We take 6 crystals that contain sulfur and compare their effective hole mass and band gap, calculated with PBE using VASP. The atoms sit where a prior PBE+D3(BJ) relaxation put them. Unlike the other columns, the mean atomic mass is fixed by the formula rather than calculated.

<table>
<tr><th>crystal</th><th>hole mass (mₑ)</th><th>mean atomic mass (u)</th><th>band gap (eV)</th></tr>
<tr><td>Sn3Se5S (P3m1)</td><td>0.568</td><td>87.0</td><td>0.47</td></tr>
<tr><td>W4SeS7 (Pm)</td><td>0.676</td><td>86.6</td><td>0.87</td></tr>
<tr><td>WMoSe2S2 (P-6m2)</td><td>0.748</td><td>83.6</td><td>0.61</td></tr>
<tr><td>Mo4Se7S (P3m1)</td><td>1.053</td><td>80.7</td><td>0.58</td></tr>
<tr><td>WMo3Se5S3 (P3m1)</td><td>1.124</td><td>80.2</td><td>0.30</td></tr>
<tr><td>Ga4SeS3 (P3m1)</td><td>0.352</td><td>56.8</td><td>1.32</td></tr>
</table>

The largest band gap belongs to Ga4SeS3, at 1.32 eV, and the smallest band gap to WMo3Se5S3, at 0.30 eV. A larger band gap usually comes with a smaller effective hole mass here, with some exceptions. The trend fails for WMoSe2S2 and Sn3Se5S. WMoSe2S2 leads in band gap, 0.61 eV to 0.47 eV, and yet its effective hole mass of 0.748 mₑ is larger than the 0.568 mₑ of Sn3Se5S.